### Table of density of states near the Fermi level and mean nearest-neighbour distance for crystals of two elements

Using Quantum ESPRESSO with PBE, density of states near the Fermi level and mean nearest-neighbour distance were computed for 6 crystals of two elements, and these values make up the table below.

| crystal | DOS within 0.2 eV of the Fermi level (states/eV per atom) | mean nearest-neighbour distance (Å) |
|---|---|---|
| ZrTi (CsCl type) | 2.197 | 2.961 |
| Ti3Nb (Amm2) | 1.573 | 2.828 |
| CrTe (NiAs type) | 1.233 | 2.825 |
| ZrNi2 (cubic Laves) | 1.041 | 2.606 |
| GaP (rock salt) | 0.554 | 2.578 |
| Zr3N2 (R-3c) | 0.415 | 2.268 |

At the top of the range stands ZrTi, with a mean nearest-neighbour distance of 2.961 Å. At the bottom stands Zr3N2, with 2.268 Å. The ranking by mean nearest-neighbour distance reproduces the ranking by density of states near the Fermi level exactly, for all crystals listed.